**Point defects in crystals that contain copper: density of states near the Fermi level, change in volume per atom and distance to the site's neighbours**

Table lists 12 point defects in crystals that contain copper with density of states near the Fermi level, change in volume per atom and distance to the site's neighbours, calculated with PBE in CP2K 2026.2.

| crystal | crystal structure | defect | DOS within 0.4 eV of the Fermi level (states/eV per atom) | change in volume (%) | mean distance to neighbours (Å) |
|---|---|---|---|---|---|
| Al6Cu2Ru | Cmmm | 4.17% Pb | 0.441 | 2.0 | 2.6767 |
| CuAgPt | P3m1 | 25% Au | 0.420 | 1.6 | 2.8191 |
| TiAl4Cu | Cmmm | Li-doped, cell of 24 atoms | 0.501 | 1.0 | 2.6645 |
| Ti2CuS4 | spinel | Al-doped, cell of 28 atoms | 0.579 | 0.9 | 2.2707 |
| Cu3Pd | P4/mmm | 25% Au, −2% biaxial strain in the (001) plane | 0.320 | 0.7 | 2.6388 |
| CoCuSi4 | R-3m | As-doped, +4.5% biaxial strain in the (0001) plane, cell of 24 atoms | 0.334 | 0.6 | 2.6796 |
| LaCu2Ge2 | I4/mmm | 25% Al | 0.341 | 0.5 | 2.4925 |
| AlCuRu2 | Pmn2_1 | 25% Ge | 1.014 | 0.4 | 2.6902 |
| CuAuSn2 | P3m1 | 16.7% Li | 0.355 | -0.8 | 2.8434 |
| CuAg11Sn4 | Pmm2 | 12.5% Ge | 0.295 | -1.1 | 2.9789 |
| Al2Cu | antifluorite | 25% Co | 0.388 | -1.5 | 2.4304 |
| Al4CuIr | I422 | Ni-doped, cell of 24 atoms | 0.395 | -1.5 | 2.5261 |

Range of distance to the site's neighbours: from 2.2707 Å for Al-doped Ti2CuS4 to 2.9789 Å for CuAg11Sn4 with 12.5% Ge. No clear relation between density of states near the Fermi level and distance to the site's neighbours in this table.